### Electron affinity and minimum direct gap of films with (001) faces

Below are electron affinity and minimum direct gap of 8 films with (001) faces. All values were calculated with vdW-DF-cx in SIESTA. Structures were relaxed beforehand with PBEsol.

```
crystal       crystal structure    film  electron affinity (eV)  minimum direct gap (eV)
Ba2ZrO4(001)             I4/mmm  13.4 Å                     0.4                    3.088
ZrGeO4(001)              I4_1/a   5.3 Å                     3.6                    3.792
Al4GeO8(001)               C2/m   7.6 Å                     5.0                    1.732
ZrTiO4(001)                P2_1  15.2 Å                     1.5                    2.645
RbCl(001)             rock salt   6.5 Å                     0.4                    5.455
RhAsTe(001)               P2_13   6.2 Å                     4.5                    0.384
HfO2(001)                  Pbca  10.1 Å                     3.8                    3.402
La2O3(001)                P-3m1   6.0 Å                     1.4                    4.163
```

The minimum direct gap of RbCl(001), 5.455 eV, is the largest in the table. That of RhAsTe(001), 0.384 eV, is the smallest. Electron affinity tends to be smaller where minimum direct gap is larger. Compare ZrGeO4(001) and Ba2ZrO4(001). ZrGeO4(001) has a larger minimum direct gap (3.792 eV vs 3.088 eV), but its electron affinity is larger: 3.6 eV vs 0.4 eV. HfO2(001) and ZrTiO4(001) give another counterexample. The minimum direct gap of HfO2(001), 3.402 eV, is larger than the 2.645 eV of ZrTiO4(001), while the electron affinity of HfO2(001), 3.8 eV, is larger than the 1.5 eV of ZrTiO4(001).